Computed substitution energy, density of states near the Fermi level, change in volume per atom and distance to the site's neighbours for point defects in crystals that contain platinum

This table contains substitution energy, density of states near the Fermi level, change in volume per atom and distance to the site's neighbours of 11 point defects in crystals that contain platinum, computed at the PBEsol level with the unnamed code.

| crystal | crystal structure | defect | substitution energy (eV) | DOS within 0.4 eV of the Fermi level (states/eV per atom) | change in volume (%) | mean distance to neighbours (Å) |
|---|---|---|---|---|---|---|
| AgPt3 | Cu3Au type | Ti-doped, cell of 32 atoms | -3.945 | 0.850 | -0.40 | 2.74 |
| Pt4Si3Ge | Pm | Co-doped, cell of 32 atoms | 0.082 | 0.264 | -1.48 | 2.59 |
| CoPtO2 | R-3m | In-doped, cell of 28 atoms | 0.763 | 0.260 | 4.27 | 2.09 |
| Nb3Pt | Pm-3n | Cu-doped, cell of 32 atoms | 1.820 | 1.056 | -0.44 | 2.83 |
| PtTeSe | Cm | Sb-doped, cell of 27 atoms | -0.025 | 0.343 | 0.02 | 2.67 |
| HgPt5P | P4/mmm | Fe-doped, cell of 28 atoms | 0.515 | 0.487 | -0.49 | 2.83 |
| PtIrSi2 | P2_1/m | In-doped, cell of 32 atoms | 1.466 | 0.176 | 1.76 | 2.65 |
| Al2NiPt | I4/mmm | Au-doped, cell of 32 atoms | 1.420 | 0.392 | 0.75 | 2.80 |
| MnPt3 | Cu3Au type | Ni-doped, cell of 32 atoms | 0.324 | 0.887 | -0.92 | 2.69 |
| Pt2Bi3Sb | R-3 | Al-doped, cell of 24 atoms | 0.614 | 0.407 | -0.93 | 2.68 |
| PdPtSiGe | Pm | Fe-doped, cell of 32 atoms | 0.526 | 0.274 | -1.62 | 2.61 |

Of the listed crystals, Cu-doped Nb3Pt has the highest density of states near the Fermi level, at 1.056 states/eV per atom, and In-doped PtIrSi2 the lowest, at 0.176 states/eV per atom. Where the distance to the site's neighbours is larger, the density of states near the Fermi level is usually higher too. An exception is seen for Fe-doped HgPt5P and Ni-doped MnPt3: Fe-doped HgPt5P has the larger distance to the site's neighbours of the two (2.83 Å against 2.69 Å), yet its density of states near the Fermi level is lower (0.487 states/eV per atom against 0.887 states/eV per atom).